**Table of maximum atomic spin moment, band gap and formation energy for crystals that contain oxygen**

The data set covers 6 crystals that contain oxygen. For each of them the table gives the maximum atomic spin moment, band gap and formation energy, calculated with r2SCAN in the unnamed code.

| crystal | structure | max. spin moment of an atom (μB) | band gap (eV) | formation energy (eV/atom) |
|---|---|---|---|---|
| GdGa3O6 | C2/m | 6.9 | 3.14 | -2.40 |
| Ba2NbFeO6 | P4/mmm | 3.8 | 0.00 | -2.82 |
| Mg4VO5 | I4/m | 2.4 | 1.51 | -2.80 |
| Ba2ScRuO6 | Fm-3m | 1.7 | 0.65 | -2.77 |
| TaVO4 | Cmc2_1 | 1.5 | 1.69 | -2.76 |
| YTiTa2O8 | C2 | 0.8 | 0.70 | -3.28 |

- In this table GdGa3O6 reaches the largest band gap, 3.14 eV, while Ba2NbFeO6 has the smallest band gap, 0.00 eV.
- As a rule, the formation energy is higher where the band gap is larger, though not in every case.
- Mg4VO5 has a larger band gap than Ba2ScRuO6 (1.51 eV against 0.65 eV), yet its formation energy is lower (-2.80 eV/atom against -2.77 eV/atom).